The defect formation energy, outward shift of the neighbours and maximum shift of a host atom of 6 phosphorus vacancies in crystals that contain phosphorus were calculated with PET-OMAD-S+D3(BJ). The program was UPET. The results are in the table.

```
crystal	crystal structure	defect	defect formation energy (eV)	mean outward shift of neighbours (Å)	max. shift of a host atom (Å)
TaNbP2	Pc	P vacancy (site 1 of 2), cell of 31 atoms	4.71	0.0	0.036
AlGaInP3	Imm2	P vacancy (next to 2 Al and 2 Ga), cell of 29 atoms	3.46	-0.2	0.230
AlGa6P4N3	R3m	P vacancy (site 1 of 4), cell of 41 atoms	1.53	-0.3	0.401
Cu3PSe4	Pmn2_1	P vacancy, cell of 31 atoms	1.82	-0.3	0.481
In3SbP2	I-4m2	P vacancy, cell of 29 atoms	2.12	-0.4	0.654
CuP2	P2_1/c	P vacancy (4-fold site), cell of 23 atoms	2.20	-0.1	0.700
```

The P vacancy in TaNbP2 has the largest outward shift of the neighbours in the table, 0.0 Å. The smallest outward shift of the neighbours belongs to the P vacancy in In3SbP2, with -0.4 Å. The outward shift of the neighbours and the defect formation energy mostly rise together. A crystal with a larger outward shift of the neighbours usually has a higher defect formation energy. Not every pair follows the trend. Take the P vacancy in AlGa6P4N3 and the P vacancy in In3SbP2, with an outward shift of the neighbours of -0.3 Å and -0.4 Å. The defect formation energy values are 1.53 eV and 2.12 eV. So the defect formation energy of the P vacancy in AlGa6P4N3 is lower, against the trend. All defects here are neutral, and the energies refer to exchange of atoms with the pure elements.